Calculations with PBEsol in VASP 6.6.1 gave the elastic constant C33, transverse speed of sound, elastic constant C44 and linear thermal expansion coefficient at 300 K of 19 crystals that contain rhodium, which are collected in this table.

```
crystal    structure  C33 (GPa)  transverse speed of sound (km/s)  C44 (GPa)  linear thermal expansion at 300 K (×10⁻⁶/K)
RhBi       NiAs type     222.72                              1.96         66                                         10.7
TaRh          P4/mmm     428.78                              2.49        124                                          7.7
Al3Rh          P-6m2     237.90                              2.57         15                                         13.9
KRh2P2        I4/mmm      56.72                              2.69         20                                         15.7
SrRh2Ge2      I4/mmm     122.43                              2.82         64                                         11.0
LiRhO2          R-3m     163.80                              2.85         35                                         15.7
CaRh2Ge2      I4/mmm     177.93                              2.90         56                                          9.9
NbRh          P4/mmm     406.55                              2.92        119                                          8.1
NiRh3          P-6m2     449.76                              2.99         78                                          8.4
Al3PtRhRu       P4mm     378.21                              3.19        111                                          9.0
LaRh2Si2      I4/mmm     189.39                              3.33        102                                          8.3
TaRh2Ir       P4/mmm     502.64                              3.35        228                                          6.6
Al2NiRh       P4/mmm     246.92                              3.46        123                                         10.3
NbRhIr2       P4/mmm     519.61                              3.49        247                                          6.3
RhRu           P-3m1     599.29                              3.50        112                                          6.5
TiAlRhRu        P4mm     402.53                              3.59        105                                          7.3
Rh2O3           R-3c     312.60                              3.62        164                                          5.0
NbCo2Rh       P4/mmm     405.38                              3.78        189                                          8.0
Al3NiRhRu       P4mm     353.78                              3.88        119                                          8.9
```

Where the elastic constant C44 was higher, the linear thermal expansion coefficient at 300 K was usually smaller. The tendency did not hold for Al2NiRh and LaRh2Si2. Al2NiRh had an elastic constant C44 of 123 GPa and a linear thermal expansion coefficient at 300 K of 10.3 ×10⁻⁶/K, while LaRh2Si2 had 102 GPa and 8.3 ×10⁻⁶/K, so the higher elastic constant C44 came with the larger linear thermal expansion coefficient at 300 K.